## Calculated density of states near the Fermi level and maximum atomic spin moment for films with (001) faces

This memo covers 10 films with (001) faces. For each, density of states near the Fermi level and maximum atomic spin moment were calculated with PBEsol, using Quantum ESPRESSO 7.5.

```
crystal       crystal structure                     film  DOS within 0.2 eV of the Fermi level (states/eV per atom)  max. spin moment of an atom (μB)
MnAu2(001)               I4/mmm                   17.2 Å                                                       0.44                              3.91
Fe2CoPd(001)               Cmcm                    6.1 Å                                                       0.98                              3.04
FeCo3(001)                 C2/c                    8.1 Å                                                       1.02                              2.74
Co3Pd2(001)                   –   8 Å, Pd at the surface                                                       1.16                              2.02
CoNi(001)                 Fd-3m                    5.2 Å                                                       1.44                              1.91
Ti2CrN3(001)               Immm                   13.2 Å                                                       0.39                              1.84
NiPd(001)                  C2/m                   13.0 Å                                                       1.56                              0.89
Ni(001)                       –  10 Å, Ni at the surface                                                       1.65                              0.77
Ni2Pt(001)                    –  10 Å, Pt at the surface                                                       1.55                              0.72
VO2(001)               P4_2/mnm                    4.2 Å                                                       0.37                              0.59
```

The maximum atomic spin moment of MnAu2(001) is the largest in the set (3.91 μB). The maximum atomic spin moment of VO2(001) is the smallest (0.59 μB). No clear link between the maximum atomic spin moment and the density of states near the Fermi level appears in these results. Grouped by whether they contain nickel: mean maximum atomic spin moment is 1.07 μB for the 4 that do and 2.36 μB for those that do not.